# Computed minimum direct gap and volume per atom for crystals of three elements

This table gives calculated minimum direct gap and volume per atom for 16 crystals of three elements. The calculations used PBE and were run in Quantum ESPRESSO.

\begin{tabular}{lrr}
\hline
crystal & minimum direct gap (eV) & volume per atom (Å³) \\
\hline
Sn4PbTe5 (I4/mmm) & 0.1 & 33.3 \\
K2PtBr6 (Fm-3m) & 1.1 & 32.5 \\
RbCuTe (P4/nmm) & 0.6 & 30.2 \\
Cd3Se2S (Imm2) & 0.6 & 28.5 \\
CdHgS2 (Pmn2\_1) & 0.2 & 26.6 \\
Zn2TeSe (P3m1) & 0.4 & 26.5 \\
CsAgF2 (P4/mmm) & 1.9 & 22.4 \\
AlBAs2 (R3m) & 0.5 & 18.7 \\
NbCoSn (half-Heusler) & 1.3 & 17.7 \\
MgHgF4 (Cmmm) & 2.3 & 14.4 \\
Cd2Sb2O7 (Fd-3m) & 0.5 & 13.0 \\
LiTaN2 (R-3m) & 1.9 & 12.6 \\
BiNO4 (I4\_1/amd) & 2.6 & 12.6 \\
VGaC2 (R3m) & 1.4 & 12.2 \\
YGaO3 (R-3c) & 3.8 & 11.3 \\
MgTiO3 (R-3) & 3.6 & 10.5 \\
\hline
\end{tabular}

At 33.3 Å³, Sn4PbTe5 has the largest volume per atom in the table, and MgTiO3, at 10.5 Å³, has the smallest. As a rule, though with some exceptions, the volume per atom is smaller for crystals whose minimum direct gap is larger. The tendency does not hold for K2PtBr6 and Zn2TeSe: K2PtBr6 has the larger minimum direct gap of the two, 1.1 eV against 0.4 eV, but its volume per atom, 32.5 Å³, is larger than that of Zn2TeSe, 26.5 Å³.

PBE usually gives volumes slightly larger than measured, and so densities slightly too low.